For 8 crystals of space group P3m1, the lattice parameter a, density and minimum direct gap listed here come from calculations with PBE+D3(BJ), carried out in CP2K.

```
crystal      a (Å)  density (g/cm³)  minimum direct gap (eV)
LaAgSO        4.18              5.6                     0.19
SiGe3         3.97              4.6                     0.26
Cd3Te2Se      4.54              5.6                     0.28
MgZn5Te3Se3   4.20              5.1                     0.66
Zn2PI         4.05              4.7                     0.79
Al2GaAs3      4.01              4.2                     1.12
Zn8Se3S5      3.88              4.6                     1.42
Al4Se3S       3.69              3.3                     2.19
```

Of all the crystals listed, Cd3Te2Se has the largest lattice parameter a, namely 4.54 Å, and Al4Se3S the smallest, namely 3.69 Å. Broadly speaking, a higher density goes hand in hand with a larger lattice parameter a in this table.

The trend does not always hold. Zn8Se3S5 has a higher density than Al2GaAs3 (4.6 g/cm³ against 4.2 g/cm³), yet its lattice parameter a is smaller: 3.88 Å compared with 4.01 Å. Averaged over the 3 crystals that contain sulfur, the lattice parameter a comes to 3.92 Å. The remaining crystals average 4.15 Å.